### Computed layer spacing, work function and energy above the bulk of sheets that contain sulfur

Below are PBE+D3(BJ) values of layer spacing, work function and energy above the bulk for 10 sheets that contain sulfur, obtained with VASP.

```
crystal         form  layer spacing (Å)  work function (eV)  energy above the bulk (J/m²)
Nb5S8       2 layers              12.20                5.97                         0.651
Ti2SeS2     2 layers               9.64                4.60                         0.432
Ta2Se3S     2 layers               6.25                5.53                         0.579
TiPS3       2 layers               6.13                4.22                         0.439
Nb3Se2S4    2 layers               6.09                5.86                         0.577
Zr2Sn2Se7S  2 layers               6.06                5.87                         0.404
TaMoSe2S2   2 layers               6.06                5.68                         0.640
NbW3S8      2 layers               5.94                5.75                         0.626
HfNbS4      2 layers               5.75                5.37                         0.532
TiS2        5 layers               5.57                5.82                         0.574
```

Energy above the bulk and layer spacing show no clear relation in this table. Extremes of layer spacing: Nb5S8 at 12.20 Å and TiS2 at 5.57 Å. Ti2SeS2 and TiPS3 have nearly the same energy above the bulk (0.432 J/m² and 0.439 J/m²) but clearly different layer spacings (9.64 Å and 6.13 Å).